Table: electron affinity, ionisation energy and minimum direct gap for films with (11-20) faces

This table lists the electron affinity, ionisation energy and minimum direct gap of 9 films with (11-20) faces. All values were calculated with r2SCAN in VASP. Before these calculations, each structure was relaxed with PBEsol.

| crystal | crystal structure | film | electron affinity (eV) | ionisation energy (eV) | minimum direct gap (eV) |
|---|---|---|---|---|---|
| TiTl2F6(11-20) | P-3m1 | 8.8 Å | 4.1 | 8.01 | 3.9 |
| AlH3(11-20) | R-3c | 4.4 Å | 3.2 | 6.77 | 3.7 |
| MgSiN2(11-20) | P3m1 | 7.7 Å | 2.8 | 4.94 | 2.1 |
| GeSn(11-20) | R-3m | 4.3 Å, H-capped | 3.3 | 5.09 | 2.1 |
| Al2AsP(11-20) | R3m | 7.9 Å | 4.3 | 5.85 | 1.8 |
| InAlSb2(11-20) | R3m | 4.5 Å | 3.7 | 5.17 | 1.7 |
| GaBSb2(11-20) | R3m | 8.0 Å | 4.4 | 4.81 | 0.9 |
| GaInBiAs(11-20) | R3m | 8.8 Å | 3.8 | 4.60 | 0.8 |
| SnPbSeS(11-20) | R3m | 6.3 Å | 3.9 | 4.29 | 0.7 |

The minimum direct gap and the ionisation energy tend to rise together in this table. A crystal with a larger minimum direct gap will most often have a higher ionisation energy. A few may break the pattern. The trend does not hold for every pair. Compare MgSiN2(11-20) with InAlSb2(11-20). The minimum direct gap of MgSiN2(11-20) is 2.1 eV, that of InAlSb2(11-20) is 1.7 eV. But the ionisation energy of MgSiN2(11-20) is lower, at 4.94 eV against 5.17 eV. Start with the extremes. TiTl2F6(11-20) has the highest ionisation energy in the table, at 8.01 eV. SnPbSeS(11-20) has the lowest, at 4.29 eV.